Below are elastic constant C33, band gap and elastic constant C12 for 11 crystals that contain gallium. All numbers come from PBE calculations run in the unnamed plane-wave code.

```
crystal             C33 (GPa)  band gap (eV)  C12 (GPa)
GaPO4 (I-4)                56            4.7      −7.79
GaIn4Bi5 (I-4m2)           43            0.0      17.98
GaInSb2 (R3m)              81            0.0      24.89
GaIn4P5 (I-4m2)            94            0.5      24.92
LaMgGa (P-62m)             88            0.0      26.94
AlGaIn2Sb4 (P3m1)          89            0.0      28.03
GaBP2 (R3m)               266            0.5      46.72
Al5GaP6 (P31m)            169            1.7      54.66
Ga4P3N (R3m)              187            0.0      67.01
GaPb2SbO6 (P4/mmm)        214            0.5      93.96
Ga2MoO6 (P4_2/mnm)        396            0.6     155.85
```

Between GaPO4 (−7.79 GPa) and Ga2MoO6 (155.85 GPa) lies the whole spread of elastic constant C12 in this table. A higher elastic constant C12 tends to come with a higher elastic constant C33 in this set.

Not every pair fits. Ga4P3N has 67.01 GPa for the elastic constant C12 and GaBP2 has 46.72 GPa, but the elastic constant C33 of Ga4P3N (187 GPa) is lower than that of GaBP2 (266 GPa). Splitting the table, the 3 crystals that contain oxygen give a mean elastic constant C12 of 80.67 GPa, and the remaining ones 36.39 GPa.